**Table of effective hole mass and band gap for crystals of space group Cm**

This table holds calculated values, not measured ones: the effective hole mass and band gap of 12 crystals of space group Cm, obtained with LDA in SIESTA. The crystal structures used here had already been relaxed with PBE. The mean atomic mass is given by the formula and does not depend on the calculations.

```
crystal      hole mass (mₑ)  mean atomic mass (u)  band gap (eV)
AlGaSbAs              0.068                  73.3           0.30
YSc2AlN4              0.471                  32.7           0.32
In4Te2SeS             0.306                 103.2           0.45
SiGe                  0.122                  50.4           0.50
YAlIn2N4              1.908                  50.2           0.69
Mg2Cd3HgTe6           0.184                 112.7           0.70
MgZn4CdO6             0.532                  41.2           0.81
YSc2Al3N6             0.673                  28.7           0.90
Ga5InP6               0.177                  54.1           1.04
Sc2AlIn3N6            0.540                  45.4           1.10
MgZn2O3               0.689                  33.8           1.49
AlGa4InN6             0.444                  42.1           1.64
```

As a tendency, the mean atomic mass falls as the effective hole mass rises in this table. YAlIn2N4 and YSc2AlN4 go against this: with 1.908 mₑ against 0.471 mₑ, YAlIn2N4 has the larger effective hole mass, while its mean atomic mass (50.2 u) is higher than that of YSc2AlN4 (32.7 u). Another case I want to point out involves In4Te2SeS and SiGe. I obtain an effective hole mass of 0.306 mₑ for In4Te2SeS and 0.122 mₑ for SiGe, so In4Te2SeS has the larger effective hole mass. The mean atomic mass of In4Te2SeS, however, is higher, with 103.2 u for In4Te2SeS against 50.4 u for SiGe. Averaged over the 3 crystals that contain yttrium, the effective hole mass is 1.017 mₑ, compared with 0.340 mₑ for the remaining crystals.

These calculations cannot tell us whether every one of these crystals can actually be made. Some are known only on paper.